Listed below are the minimum direct gap and formation energy of 10 crystals that contain oxygen. All values were calculated with optB86b-vdW using VASP.

```
crystal           structure  minimum direct gap (eV)  formation energy (eV/atom)
SnO                  Pmn2_1                    2.013                       −1.39
Ca2TiSnO6              Pmm2                    3.235                       −2.84
TiGeO3     cubic perovskite                    2.183                       −2.24
LaAlO3     cubic perovskite                    3.674                       −3.61
PbO                  Pmn2_1                    1.790                       −1.23
Sr2TiSnO6              Pmm2                    2.773                       −2.93
SrMg2O3                Immm                    3.398                       −2.92
Ge2As2O              Cmc2_1                    0.754                       −0.39
Mg2ZnO3               P-6m2                    2.415                       −2.45
Ge2N2O               Cmc2_1                    2.904                       −0.66
```

Where the formation energy is higher, the minimum direct gap is usually smaller. An exception is Ge2N2O: its formation energy is higher than that of TiGeO3 (−0.66 eV/atom against −2.24 eV/atom), yet its minimum direct gap is larger (2.904 eV against 2.183 eV).

Ca2TiSnO6 is also an exception. Although a higher formation energy is recorded for Ca2TiSnO6 than for Sr2TiSnO6 (−2.84 eV/atom vs. −2.93 eV/atom), a larger minimum direct gap is obtained for it (3.235 eV vs. 2.773 eV). LaAlO3 has the largest minimum direct gap of the table, 3.674 eV, and Ge2As2O the smallest, 0.754 eV.